### Mean nearest-neighbour distance and surface energy of films with (10-10) faces that contain iridium

The table lists the mean nearest-neighbour distance and surface energy of 8 films with (10-10) faces that contain iridium, calculated with PET-OMat-S in UPET.

```
crystal          crystal structure    film  mean nearest-neighbour distance (Å)  surface energy (J/m²)
Ir(10-10)                      hcp  14.3 Å                                2.693                    2.2
IrSn(10-10)              NiAs type  13.8 Å                                2.687                    1.1
IrRu(10-10)                  P-3m1   4.7 Å                                2.607                    2.6
Co3IrRu2(10-10)              P-3m1   6.8 Å                                2.483                    2.5
Al2CuIr(10-10)              P6_3mc   3.6 Å                                2.446                    2.0
Co3Ni2Ir(10-10)              P-3m1   8.8 Å                                2.438                    2.2
Mn3Ir(10-10)              P6_3/mmc   8.8 Å                                2.427                    2.7
AlIr2Si2(10-10)              P-3m1   3.6 Å                                2.365                    1.8
```

At 2.7 J/m², the surface energy of Mn3Ir(10-10) is the highest in the table. That of IrSn(10-10), at 1.1 J/m², is the lowest. Across these crystals, the mean nearest-neighbour distance gives no clear guide to the surface energy. The mean nearest-neighbour distance hardly separates Ir(10-10) from IrSn(10-10) (2.693 Å against 2.687 Å), while the surface energy does (2.2 J/m² against 1.1 J/m²).